### Computed volume per atom, degree of spin polarisation near the Fermi level and maximum atomic spin moment for crystals of space group P4/mmm

This table brings together 10 crystals of space group P4/mmm and their volume per atom, degree of spin polarisation near the Fermi level and maximum atomic spin moment. The numbers come from LDA calculations run in the unnamed plane-wave code. With LDA, volumes are usually a bit smaller than the measured values, and the densities correspondingly a bit too high.

| crystal | volume per atom (Å³) | degree of spin polarisation (%) | max. spin moment of an atom (μB) |
|---|---|---|---|
| In2CoCu | 14.883 | 20 | 0.55 |
| CoCuAg2 | 13.336 | 68 | 1.63 |
| Sr2RuPbO6 | 13.251 | 32 | 1.08 |
| FeNiPt2 | 12.832 | 52 | 2.99 |
| Fe5Co4Pt | 11.059 | 55 | 2.63 |
| Fe5Co4Pd | 11.027 | 61 | 2.69 |
| Mn4FeCo3 | 10.577 | 72 | 2.55 |
| MnFe3 | 10.363 | 39 | 2.16 |
| FeNi | 10.322 | 5 | 2.33 |
| TiAl2BiO6 | 9.635 | 97 | 0.89 |

Of all the crystals in the table, In2CoCu has the largest volume per atom at 14.883 Å³, while TiAl2BiO6 has the smallest volume per atom at 9.635 Å³. We looked for a connection between the volume per atom and the degree of spin polarisation near the Fermi level in these data, but there is no clear one. The 6 crystals that contain iron have a mean volume per atom of 11.030 Å³. The others average 12.776 Å³.